Listed here are 18 crystals that contain magnesium with their elastic constant C11 and Debye temperature, all calculated at the MACE-MPA-0 level using MACE 0.3.16.

```
crystal	C11 (GPa)	elastic Debye temperature (K)
Mg2ZnCuO4 (P4/mmm)	235.7	607.5
LuMgNO (P4/mmm)	352.6	602.5
SrMgO2 (P4/mmm)	188.8	556.8
Mg3GaInO6 (R3m)	195.8	492.5
Sr2MgNb2PbO9 (P-3m1)	229.4	470.7
Mg2SeS (R-3m)	129.5	445.7
MgBe2As2 (P-3m1)	156.1	410.0
MgCu3O4 (P3m1)	168.7	308.5
Mg3Pd3P4 (P-43m)	114.8	289.4
Mg2ZnHgS4 (I-42m)	74.0	269.9
MgZnCd2S4 (P3m1)	78.6	250.5
MgAg (CsCl type)	70.6	250.3
MgSnSeC (R3m)	92.2	232.4
MgMnSe2 (R3m)	70.8	224.0
Mg2ZnCdAgAu (P-6m2)	113.7	193.7
Mg8Hg4Te7Se4S (P3m1)	59.8	179.0
MgCdTe2 (P-3m1)	71.1	170.7
MgHgTeSe (R3m)	61.6	165.2
```

On the whole, the Debye temperature is higher where the elastic constant C11 is higher. The tendency does not hold for Mg2ZnCdAgAu against Mg2ZnHgS4: the elastic constant C11 is higher for Mg2ZnCdAgAu (113.7 GPa against 74.0 GPa), whereas its Debye temperature is lower (193.7 K against 269.9 K). Sr2MgNb2PbO9 and SrMgO2 are a further exception: Sr2MgNb2PbO9 has the higher elastic constant C11 (229.4 GPa against 188.8 GPa), yet its Debye temperature is lower (470.7 K against 556.8 K). The elastic constant C11 ranges from 59.8 GPa for Mg8Hg4Te7Se4S to 352.6 GPa for LuMgNO.